## Computed distance to the site's neighbours and change in volume per atom for lead-doped crystals that contain antimony

Listed below are the distance to the site's neighbours and change in volume per atom of 10 lead-doped crystals that contain antimony, as calculated with LDA in CP2K 2026.2.

```
crystal,crystal structure,defect,mean distance to neighbours (Å),change in volume (%)
GaInSbAs,R3m,"Pb-doped, cell of 28 atoms",2.759,1.092
Al3BiSbAs,P3m1,"Pb-doped, cell of 24 atoms",2.811,2.633
GaInSb2,P3m1,"Pb-doped, cell of 36 atoms",2.855,0.887
InAlSb2,R3m,"Pb-doped, −1% biaxial strain in the (0001) plane, cell of 28 atoms",2.863,1.200
Mo3Sb7,Im-3m,"Pb-doped, cell of 40 atoms",2.979,0.320
SbTe2,CdI2 type,"Pb-doped, cell of 27 atoms",3.114,0.274
Ge2BiSbTe5,Cm,"Pb-doped, cell of 36 atoms",3.118,0.074
Ge2Sb2Te5,P-3m1,"Pb-doped, cell of 36 atoms",3.119,-0.317
GeSb2Te4,R3m,"Pb-doped, cell of 28 atoms",3.120,-0.089
SnBiSbTe4,R3m,"Pb-doped, cell of 28 atoms",3.153,-0.809
```

Values of the change in volume per atom range from -0.809 % for Pb-doped SnBiSbTe4 to 2.633 % for Pb-doped Al3BiSbAs. In most cases, the change in volume per atom is smaller where the distance to the site's neighbours is larger. Counter to the trend, Pb-doped Al3BiSbAs shows a change in volume per atom of 2.633 %, which is larger than the 1.092 % found for Pb-doped GaInSbAs, even though Pb-doped Al3BiSbAs has the larger distance to the site's neighbours (2.811 Å against 2.759 Å).